### Calculated electron affinity, ionisation energy and minimum direct gap for films that contain silicon

For 9 films that contain silicon we computed the electron affinity, ionisation energy and minimum direct gap with r2SCAN in VASP, and the results are collected in the table. We did not relax the structures with the same method. They had been relaxed with LDA before these calculations.

| crystal | crystal structure | film | electron affinity (eV) | ionisation energy (eV) | minimum direct gap (eV) |
|---|---|---|---|---|---|
| Si2N2O(110) | – | 14 Å, N at the surface | 2.6 | 6.941 | 4.5 |
| LiSi2N3(110) | Cmc2_1 | 13.7 Å | 1.6 | 5.775 | 4.4 |
| SiO2(001) | P4_32_12 | 8.6 Å | 3.9 | 8.204 | 4.4 |
| Si5Se2O8(001) | – | 9 Å, Se at the surface | 4.0 | 6.785 | 2.8 |
| SiC(110) | zinc blende | 9.2 Å, H-capped | 2.9 | 5.309 | 2.4 |
| Si3N4(0001) | P6_3/m | 7.2 Å | 3.6 | 5.930 | 2.3 |
| Si6SbN5O3(110) | – | 14 Å, Sb at the surface | 4.3 | 5.172 | 2.0 |
| Si15Sb2N18(0001) | – | 7 Å, Sb at the surface | 3.6 | 5.428 | 1.8 |
| SiSn(100) | Pmma | 16.6 Å, H-capped | 3.7 | 4.507 | 1.0 |

The ionisation energy and the minimum direct gap broadly move together here. Where the ionisation energy is higher, the minimum direct gap is mostly larger too. The tendency does not hold for Si5Se2O8(001) and LiSi2N3(110). The ionisation energy of Si5Se2O8(001) is higher, 6.785 eV compared with 5.775 eV, but its minimum direct gap, 2.8 eV, is smaller than that of LiSi2N3(110), 4.4 eV. Among these crystals, SiSn(100) has the smallest minimum direct gap, 1.0 eV, while Si2N2O(110) has the largest minimum direct gap, 4.5 eV.